**Crystals of space group Cmmm, calculated bulk modulus and mean nearest-neighbour distance**

Below are bulk modulus and mean nearest-neighbour distance for 12 crystals of space group Cmmm. These are calculated values, obtained with PBEsol in VASP.

\begin{tabular}{lrr}
\hline
crystal & bulk modulus (GPa) & mean nearest-neighbour distance (Å) \\
\hline
AlW & 209 & 2.6846 \\
TaNb & 196 & 2.8418 \\
Co3RuSi8 & 193 & 2.3056 \\
Al3Pt5 & 227 & 2.5987 \\
WSi & 235 & 2.5373 \\
Cs5Br2Cl3 & 17 & 3.5594 \\
Zr3HfN4 & 274 & 2.2527 \\
RhIrO4 & 281 & 1.9482 \\
Pb4TeSe3 & 51 & 3.0619 \\
ZrHfCo4Si4 & 204 & 2.3457 \\
HfWO4 & 254 & 2.0244 \\
Al2W & 157 & 2.6779 \\
\hline
\end{tabular}

Where the mean nearest-neighbour distance is larger, the bulk modulus is mostly lower. The tendency does not hold for AlW and Co3RuSi8. Here AlW has the larger mean nearest-neighbour distance, 2.6846 Å against 2.3056 Å, but a higher bulk modulus, 209 GPa against 193 GPa. Another case is TaNb compared with Al2W. TaNb has the larger mean nearest-neighbour distance of the two, 2.8418 Å, while Al2W has 2.6779 Å. However, the bulk modulus of TaNb is 196 GPa, which is higher than the value for Al2W, 157 GPa.